**Calculated band gaps across crystals that contain nitrogen**

Here are 10 crystals that contain nitrogen with their band gaps. None of these numbers were measured. They come from LDA calculations run in GPAW. A separate method, PBE, was used earlier to relax the crystal structures. No calculation went into the mean atomic mass. The formula determines it.

```
crystal,structure,mean atomic mass (u),band gap (eV)
CdGeBiN,P3m1,102.0,0.000
NbCrN2,P3m1,43.2,0.000
TaNbN2,P-6m2,75.5,0.000
Ga4P3N,Cm,48.2,0.000
TaMoN2,P-3m1,76.2,0.000
Sr2InSbN4,C2/m,58.5,0.387
ScAlGaN3,Imm2,30.6,1.514
Ti4SN4O,Cm,29.6,1.680
Zr3Si3N8,Pm,33.6,1.799
Si3Ge3N8,P-6,29.6,2.989
```

Crystals with a larger band gap mostly have a lower mean atomic mass. The rule is not strict, though. Sr2InSbN4 and NbCrN2 go against the trend. The band gap is 0.387 eV for Sr2InSbN4 and 0.000 eV for NbCrN2. But the mean atomic mass is 58.5 u for Sr2InSbN4 and 43.2 u for NbCrN2, so it is higher for Sr2InSbN4.

Calculations like these cannot tell whether every one of these crystals can actually be made. Some exist only on paper.